The table holds 9 point defects in crystals that contain nitrogen. It lists their density of states near the Fermi level, change in volume per atom and distance to the site's neighbours. VASP was used to compute these with TPSS.

| crystal | crystal structure | defect | DOS within 0.4 eV of the Fermi level (states/eV per atom) | change in volume (%) | mean distance to neighbours (Å) |
|---|---|---|---|---|---|
| ZrHfN2 | P-6m2 | 25% C | 0.3 | 2.01 | 2.28 |
| Hf7TiC4N4 | Pmm2 | Mo-doped, cell of 32 atoms | 0.3 | −0.98 | 2.28 |
| W2Mo3N5 | P-6m2 | 25% Hf | 0.5 | 1.42 | 2.30 |
| Ta2Nb4CN2 | C2 | 25% Pb | 0.5 | 6.82 | 2.56 |
| InBSbN | P3m1 | Be-doped, cell of 36 atoms | 0.1 | 0.68 | 1.63 |
| Ti4C3N | R-3m | Cl-doped, cell of 32 atoms | 0.3 | 3.65 | 2.38 |
| Zr2InN | P6_3/mmc | 25% P | 0.4 | 5.15 | 2.51 |
| NbN | WC type | 25% Sn, +0.75% biaxial strain in the (0001) plane | 0.3 | 3.44 | 2.34 |
| TaNbN2 | P-6m2 | 25% V | 0.2 | −2.17 | 2.17 |

Crystals with a larger distance to the site's neighbours mostly have a larger change in volume per atom as well. This is a tendency, not a strict rule. Compare Mo-doped Hf7TiC4N4 with Be-doped InBSbN. The distance to the site's neighbours is larger for Mo-doped Hf7TiC4N4, at 2.28 Å against 1.63 Å. The change in volume per atom of Mo-doped Hf7TiC4N4, −0.98 %, is nevertheless smaller than that of Be-doped InBSbN, 0.68 %. Of all crystals here, Ta2Nb4CN2 with 25% Pb has the largest change in volume per atom. Its value is 6.82 %. The smallest change in volume per atom is that of TaNbN2 with 25% V, at −2.17 %.